### Calculated values of minimum optical phonon frequency and minimum direct gap for crystals of space group I4/m

Calculations with PBEsol in the unnamed plane-wave code supply the minimum optical phonon frequency and minimum direct gap of 9 crystals of space group I4/m, and the table collects the results.

| crystal | min. optical phonon at Γ (cm⁻¹) | minimum direct gap (eV) |
|---|---|---|
| Ba2AgSbO6 | 95 | 1.0 |
| Sr5TeSe4 | 63 | 2.3 |
| Ba2SnPbO6 | -30 | 0.5 |
| ThIn4C4 | -51 | 0.6 |
| ZrTiPb2O6 | -77 | 2.2 |
| Sr2CaMoO6 | -86 | 2.4 |
| Sr2ZrPbO6 | -108 | 2.4 |
| Ca2ZnWO6 | -142 | 3.0 |
| Ca2ZrTiO6 | -142 | 2.9 |

Averaged over the 3 crystals that contain calcium, the minimum optical phonon frequency comes to -123 cm⁻¹. The remaining crystals give a mean of -18 cm⁻¹. The table suggests that the minimum direct gap runs against the minimum optical phonon frequency, so that a higher minimum optical phonon frequency generally goes along with a smaller minimum direct gap. Ba2AgSbO6 and Ba2SnPbO6 run against this tendency. Ba2AgSbO6 has the higher minimum optical phonon frequency (95 cm⁻¹ against -30 cm⁻¹), while its minimum direct gap of 1.0 eV is larger than the 0.5 eV of Ba2SnPbO6. Any mode listed here with a negative frequency is in fact imaginary, and so the structure, in the form tabulated, is not a stable one.